## Crystals of space group P3m1 that contain arsenic: elastic constant C12, elastic constant C33 and band gap

The table lists elastic constant C12, elastic constant C33 and band gap for 8 crystals of space group P3m1 that contain arsenic, calculated with r2SCAN in GPAW 26.7.0.

```
crystal     C12 (GPa)  C33 (GPa)  band gap (eV)
Ga3InSb3As       36.4      121.3            0.0
AlIn2As3         41.2      124.9            0.7
In2AsP           46.2      127.5            0.5
Ga3SbAs2         39.3      135.2            0.0
AlInAs2          46.2      140.1            1.1
Ga5InAs6         41.8      147.1            0.5
AlGa5As6         44.4      154.3            1.1
Ga3As2P          46.3      163.7            1.3
```

There is a tendency for the band gap to be larger in crystals whose elastic constant C12 is higher. Compare In2AsP with AlIn2As3. With 46.2 GPa, In2AsP has a higher elastic constant C12 than AlIn2As3 (41.2 GPa), and still its band gap of 0.5 eV is smaller than that of AlIn2As3, which is 0.7 eV. The elastic constant C12 ranges from 36.4 GPa for Ga3InSb3As up to 46.3 GPa for Ga3As2P.